**Elastic constant C11, mean nearest-neighbour distance and maximum zone-centre phonon frequency without LO shift of crystals of space group P-62m**

The table below lists the elastic constant C11, mean nearest-neighbour distance and maximum zone-centre phonon frequency without LO shift of 8 crystals of space group P-62m, all calculated with SevenNet-0 in SevenNet 0.13.0.

| crystal | C11 (GPa) | mean nearest-neighbour distance (Å) | max. phonon at Γ, no LO shift (cm⁻¹) |
|---|---|---|---|
| YGaPb | 62.55 | 2.979 | 142 |
| Zr6Ga2Ag | 113.48 | 2.912 | 171 |
| Zr6Ga2Pt | 122.20 | 2.833 | 188 |
| BaLiBi | 24.99 | 3.340 | 196 |
| Zr3Ga2Cu4 | 161.26 | 2.555 | 208 |
| Hf3Co3Si2Ge | 226.25 | 2.514 | 325 |
| Mg2SnF6 | 94.88 | 2.075 | 413 |
| Ta2VN3 | 213.32 | 2.010 | 622 |

At the upper end of the range of elastic constant C11 lies Hf3Co3Si2Ge with 226.25 GPa, and at the lower end BaLiBi with 24.99 GPa. In most cases, a larger mean nearest-neighbour distance goes together with a lower elastic constant C11. Compared with Mg2SnF6, Zr6Ga2Pt has a larger mean nearest-neighbour distance (2.833 Å vs. 2.075 Å) and still a higher elastic constant C11 (122.20 GPa vs. 94.88 GPa), contrary to the trend.